# Computed values of net spin moment per atom, formation energy and band gap on the k-point mesh for crystals that contain zinc

The table below lists the net spin moment per atom, formation energy and band gap on the k-point mesh of 15 crystals that contain zinc, as I calculated them with PBE+U in VASP 6.6.1. Zero stands for any gap under 0.1 eV.

```
crystal               net moment per atom (μB)  formation energy (eV/atom)  gap on the k-point mesh (eV)
EuZnCu12 (Fm-3c)                         0.507                       -0.05                          0.00
GdZn9Ag2 (P6_3/mmc)                      0.613                       -0.15                          0.00
EuZn12Co (Fm-3c)                         0.529                       -0.16                          0.00
Gd10Zn4Ru3Os3 (R3)                       3.582                       -0.25                          0.00
VZn3Fe8O16 (P-4m2)                       1.321                       -1.77                          0.00
MnZn3Fe8O16 (P-4m2)                      1.250                       -1.77                          1.72
Zn3CrInO6 (R3m)                          0.273                       -1.88                          0.00
Mg2ZnFe9O16 (C222)                       0.143                       -1.91                          1.79
ZnCrFeO4 (Imma)                          0.286                       -2.01                          2.23
Zn2Co2OF6 (I4_1/amd)                     0.000                       -2.17                          1.59
Nb2V2Zn2O9 (P-3c1)                       0.000                       -2.48                          0.81
LiZnCoF6 (P4_2nm)                        0.444                       -2.58                          1.82
LiZnFeF6 (P-31c)                         0.000                       -2.76                          3.77
RbMnZnF6 (Imma)                          0.000                       -2.83                          1.84
RbZnCrF6 (Imma)                          0.333                       -2.95                          3.20
```

The formation energy tends to grow with the net spin moment per atom, with some exceptions. I note RbZnCrF6 and Zn2Co2OF6 as one departure from the rule. The net spin moment per atom of RbZnCrF6 (0.333 μB) is larger than that of Zn2Co2OF6 (0.000 μB), and still its formation energy, -2.95 eV/atom, is lower than -2.17 eV/atom.